**Films that contain potassium and their calculated band gap and mean nearest-neighbour distance**

The table below lists the band gap and mean nearest-neighbour distance of 10 films that contain potassium, calculated with PBEsol in the unnamed plane-wave code.

| crystal | crystal structure | film | band gap (eV) | mean nearest-neighbour distance (Å) |
|---|---|---|---|---|
| KHg2(100) | Imma | 5.1 Å | 0.000 | 3.145 |
| KLaHf2O6(100) | I-42m | 5.7 Å | 3.732 | 2.092 |
| KNa2AsO4(100) | I-42m | 8.6 Å | 3.211 | 1.960 |
| KF(110) | rock salt | 20.6 Å | 4.828 | 2.609 |
| KLaTiO4(100) | P4/nmm | 3.8 Å | 3.678 | 2.056 |
| Cs3K2AgSb2(10-10) | R-3m | 8.9 Å | 0.000 | 3.201 |
| K2O(110) | antifluorite | 9.0 Å | 1.166 | 2.627 |
| K5Ba2Sb3(100) | – | 9 Å, K at the surface | 0.000 | 3.489 |
| KNa2SbS4(001) | I-42m | 11.7 Å | 2.177 | 2.583 |
| KBiS2(110) | P4/mmm | 14.8 Å | 0.000 | 2.799 |

The mean nearest-neighbour distance is largest for K5Ba2Sb3(100) (3.489 Å) and smallest for KNa2AsO4(100) (1.960 Å). In general, a larger band gap is accompanied by a smaller mean nearest-neighbour distance. Not all crystals follow this pattern. The band gap is larger for KF(110) (4.828 eV) than for KNa2AsO4(100) (3.211 eV), whereas the mean nearest-neighbour distance of KF(110) (2.609 Å) is larger than that of KNa2AsO4(100) (1.960 Å).